The bulk modulus, lattice parameter b and lattice parameter c of crystals of space group Cmm2 that contain oxygen

Using UPET 0.3.1 at the PET-MAD-S 1.6 level, we calculated the bulk modulus, lattice parameter b and lattice parameter c of 6 crystals of space group Cmm2 that contain oxygen. The table summarizes the results.

```json
[
  {"crystal": "WSiGe2O8", "bulk modulus (GPa)": 231, "b (Å)": 6.26, "c (Å)": 5.89},
  {"crystal": "SiGe2SnO8", "bulk modulus (GPa)": 243, "b (Å)": 6.34, "c (Å)": 5.83},
  {"crystal": "ZrSiGe2O8", "bulk modulus (GPa)": 242, "b (Å)": 6.41, "c (Å)": 5.88},
  {"crystal": "TiGe2SnO8", "bulk modulus (GPa)": 225, "b (Å)": 6.43, "c (Å)": 5.99},
  {"crystal": "Ir2RuWO8", "bulk modulus (GPa)": 239, "b (Å)": 6.49, "c (Å)": 6.25},
  {"crystal": "HfGe2SnO8", "bulk modulus (GPa)": 223, "b (Å)": 6.53, "c (Å)": 6.12}
]
```

At the extremes of bulk modulus lie SiGe2SnO8, with 243 GPa, and HfGe2SnO8, with 223 GPa. Crystals with a larger lattice parameter c tend to have a lower bulk modulus. The trend does not hold for Ir2RuWO8 and TiGe2SnO8. Although the lattice parameter c of Ir2RuWO8 is larger (6.25 Å versus 5.99 Å), its bulk modulus, 239 GPa, is higher than that of TiGe2SnO8, 225 GPa. Not all of these crystals are known to be synthesisable, and calculations alone cannot settle the question. Some exist only on paper.